Table of bulk modulus, minimum optical phonon frequency, mean nearest-neighbour distance and Young's modulus for crystals that contain scandium

Calculated values of bulk modulus, minimum optical phonon frequency, mean nearest-neighbour distance and Young's modulus are tabulated for 17 crystals that contain scandium. The method is PBE and the unnamed program.

| crystal | bulk modulus (GPa) | min. optical phonon at Γ (cm⁻¹) | mean nearest-neighbour distance (Å) | Young's modulus (GPa) |
|---|---|---|---|---|
| ScAl2InN4 (P3m1) | 154.54 | 85 | 1.973 | 174.4 |
| Sc2Ta2GaAs (F222) | 130.22 | 87 | 2.730 | 210.5 |
| ScInCu2O4 (P-3m1) | 128.12 | 45 | 1.922 | 112.2 |
| ScGa2N3 (P6_3mc) | 154.41 | 53 | 1.993 | 179.2 |
| Sc8P3I3 (C2/m) | 47.99 | 48 | 2.696 | 62.2 |
| Sc4AlInN6 (C2/m) | 195.81 | 126 | 2.194 | 314.5 |
| Sc4InN5 (I4/mmm) | 189.03 | 109 | 2.239 | 324.9 |
| KScNb2O6 (P4/mmm) | 180.42 | −162 | 2.147 | 131.1 |
| Sc2AlGaO6 (R3) | 174.76 | 181 | 1.952 | 213.9 |
| ScIn3C3 (P6_3/mmc) | 111.50 | 36 | 2.291 | 167.8 |
| YScGaN3 (C2/c) | 167.78 | −236 | 2.194 | 229.1 |
| LaScAl2O6 (P2_1/c) | 113.49 | −112 | 1.876 | 117.0 |
| ScGaO3 (R32) | 184.16 | 158 | 2.012 | 204.0 |
| ScGa3C3 (P6_3/mmc) | 150.01 | 73 | 2.101 | 281.4 |
| Y2Sc3InN6 (C2/m) | 174.29 | 114 | 2.279 | 282.5 |
| ScAlAg2O4 (P-3m1) | 133.87 | 45 | 2.055 | 122.5 |
| LaScAlBiO6 (R3) | 141.29 | 82 | 2.070 | 125.6 |

Sc4AlInN6 has the highest bulk modulus in the table (195.81 GPa) and Sc8P3I3 the lowest (47.99 GPa). The bulk modulus and the Young's modulus tend to rise together. The tendency does not hold for KScNb2O6 and ScGa3C3. Although KScNb2O6 has the higher bulk modulus of the two (180.42 GPa, 150.01 GPa), its Young's modulus of 131.1 GPa is lower than the 281.4 GPa of ScGa3C3. Averaged over the 6 crystals that contain nitrogen, the bulk modulus is 172.64 GPa, against 135.98 GPa for the rest.

Any negative number among the tabulated phonon frequencies represents an imaginary frequency. Hence the structure is not stable in this arrangement.